Crystals that contain tin: formation energy and density of states near the Fermi level

The table lists 14 crystals that contain tin with their formation energy and density of states near the Fermi level, calculated with PBEsol in GPAW 26.7.0. Unlike the other columns, the mean atomic mass is fixed by the formula.

| crystal | structure | formation energy (eV/atom) | DOS within 0.2 eV of the Fermi level (states/eV per atom) | mean atomic mass (u) |
|---|---|---|---|---|
| AgAuPdSn | P3m1 | 0.08 | 0.456 | 132 |
| CuAu2Pd3Sn2 | Pmm2 | -0.30 | 0.377 | 127 |
| LuZnSn | Ima2 | -0.41 | 0.538 | 120 |
| Ge2SnPb4C3 | P3m1 | 1.02 | 0.412 | 113 |
| CuAgSn2 | Pmm2 | 0.13 | 0.371 | 102 |
| CoNi2Sn6 | Immm | -0.22 | 0.397 | 99 |
| Cu3Ag3Sn2 | Pmm2 | 0.02 | 0.268 | 94 |
| Co3Sn2 | R-3m | -0.07 | 1.201 | 83 |
| Ni2Sn | P6_3/mmc | -0.21 | 0.605 | 79 |
| Si5Sn2Pb | P-42m | 0.21 | 0.021 | 73 |
| V4Ge5Sn | Imm2 | 0.09 | 0.765 | 69 |
| Si2Sn | antifluorite | 0.69 | 0.595 | 58 |
| MgSnS2 | P4/mmm | -0.88 | 0.059 | 52 |
| Cu2SnO4 | I-42m | -0.79 | 0.333 | 44 |

The formation energy does not follow the density of states near the Fermi level in any clear way here. Whether each of these crystals can actually be made is not established by such calculations, and some are known only on paper.